Computed maximum gap near the Fermi level and distance to the site's neighbours of point defects in crystals that contain oxygen

This table collects calculated maximum gap near the Fermi level and distance to the site's neighbours for 7 point defects in crystals that contain oxygen. The calculations used LDA and were carried out in SIESTA.

```
crystal    crystal structure                      defect  max. gap near the Fermi level (eV)  mean distance to neighbours (Å)
Ba2ZrSnO6             P4/mmm                     8.33% N                                2.46                            2.081
ZnO                 wurtzite  Zr-doped, cell of 36 atoms                                1.11                            1.989
NaRhO2                  R-3m                      25% Ca                                1.13                            2.333
Mg2ZnCdO4               P3m1                    6.25% Cl                                0.74                            2.365
GeSn3O8                 Immm  Ta-doped, cell of 24 atoms                                0.77                            1.983
Mg7ZnO8                 Cmmm                    14.3% Au                                0.29                            2.246
Sr2HfSnO6               I4/m  Pb-doped, cell of 40 atoms                                2.79                            2.131
```

Knowing the distance to the site's neighbours of a crystal here says little about its maximum gap near the Fermi level. Splitting the table, the 3 crystals that contain tin give a mean maximum gap near the Fermi level of 2.01 eV and the others a mean of 0.82 eV.